Calculations with r2SCAN, carried out in the unnamed plane-wave code, give the elastic constant C11 and effective electron mass of the 13 crystals of four elements listed below.

```
crystal             C11 (GPa)  electron mass (mₑ)
Al3GaIn2Sb6 (P3m1)         92               0.065
Al2GaSbAs2 (P3m1)         124               0.077
Cs2GePbI6 (Fm-3m)          43               0.146
Ga2CuPS2 (I-4m2)          158               0.177
ScGaIn2O6 (P-6m2)         280               0.268
AlGa2InO6 (P-3m1)         315               0.275
Ca4BiPO (I4mm)            112               0.281
Mg2ZnCdO4 (P3m1)          171               0.288
LaLuAl2O6 (P-3m1)         217               0.399
Zr2GeSnO8 (I-42m)         398               0.475
BaCaHf2O6 (P4/mmm)        354               0.498
AlInCu2O4 (P-3m1)         211               0.553
Ca2ZrTiO6 (P4/mmm)        311               0.642
```

- Of all the entries, Ca2ZrTiO6 reaches the largest effective electron mass and Al3GaIn2Sb6 the smallest effective electron mass, at 0.642 mₑ and 0.065 mₑ respectively.
- A tendency can be seen for the elastic constant C11 to be higher in crystals whose effective electron mass is larger.
- An exception to the tendency is found in AlInCu2O4 and AlGa2InO6, where the effective electron mass is larger for AlInCu2O4 (0.553 mₑ versus 0.275 mₑ) while the elastic constant C11 of AlInCu2O4 is lower (211 GPa versus 315 GPa).
- Averaged over the 9 crystals that contain oxygen, the effective electron mass is 0.409 mₑ. For the remaining crystals the mean is 0.116 mₑ.